# Crystals that contain cobalt and their calculated net spin moment per atom, Fermi velocity and density of states near the Fermi level

The table below lists the net spin moment per atom, Fermi velocity and density of states near the Fermi level of 10 crystals that contain cobalt, as calculated with LDA in Quantum ESPRESSO. It should be mentioned that the crystal structures had been relaxed with r2SCAN before these values were calculated. The column of mean atomic masses is derived from the formulas and not from the calculations.

```
crystal      structure  mean atomic mass (u)  net moment per atom (μB)  mean Fermi velocity (×10⁵ m/s)  DOS within 0.2 eV of the Fermi level (states/eV per atom)
TiCo         CsCl type                  53.4                       0.0                           3.161                                                      1.424
AlCoCu    half-Heusler                  49.8                       0.0                           2.790                                                      0.908
AlCoAg    half-Heusler                  64.6                       0.5                           1.682                                                      1.928
CoNiPdPt          P2/m                 104.8                       0.8                           2.598                                                      1.385
CoRu         CsCl type                  80.0                       0.9                           2.752                                                      2.102
MnCo2Sn        Heusler                  72.9                       1.3                           5.092                                                      0.349
MnCo2Pb        Heusler                  95.0                       1.3                           4.825                                                      0.410
CoO          rock salt                  37.5                       1.4                           1.347                                                      1.895
FeCo3       Cu3Au type                  58.2                       1.8                           3.016                                                      1.102
MnCo         CsCl type                  56.9                       2.0                           2.740                                                      1.081
```

No consistent connection between the density of states near the Fermi level and the net spin moment per atom can be discerned in these data. Grouping the table, we obtain a mean net spin moment per atom of 1.5 μB for the 3 crystals that contain manganese and of 0.8 μB for all others. With densities of states near the Fermi level of 1.928 states/eV per atom and 1.895 states/eV per atom, AlCoAg and CoO are almost alike in this respect, yet the net spin moment per atom is 0.5 μB for the one and 1.4 μB for the other.